### Gallium vacancies in crystals that contain nitrogen: maximum shift of a host atom, gap between filled and empty levels and outward shift of the neighbours

This table holds maximum shift of a host atom, gap between filled and empty levels and outward shift of the neighbours of 6 gallium vacancies in crystals that contain nitrogen. Each value is a PBE result from the unnamed code.

```
crystal     crystal structure                                      defect  max. shift of a host atom (Å)  gap between filled and empty levels (eV)  mean outward shift of neighbours (Å)
ScAl3Ga2N6               C2/m                Ga vacancy, cell of 35 atoms                            0.1                                     0.000                                 0.109
Al3Ga5N8                 P3m1  Ga vacancy (site 5 of 5), cell of 47 atoms                            0.2                                     0.183                                 0.208
AlGa2N3                P6_3mc  Ga vacancy (site 2 of 2), cell of 47 atoms                            0.2                                     0.026                                 0.182
AlGa5N6                    Cm  Ga vacancy (site 4 of 5), cell of 23 atoms                            0.2                                     0.000                                 0.195
ScGa2N3                P6_3mc  Ga vacancy (site 1 of 2), cell of 47 atoms                            0.2                                     0.121                                 0.228
Al3Ga2InN6                 P1  Ga vacancy (site 2 of 2), cell of 35 atoms                            0.3                                     0.000                                 0.264
```

Across these crystals, outward shift of the neighbours does not follow gap between filled and empty levels in any clear way.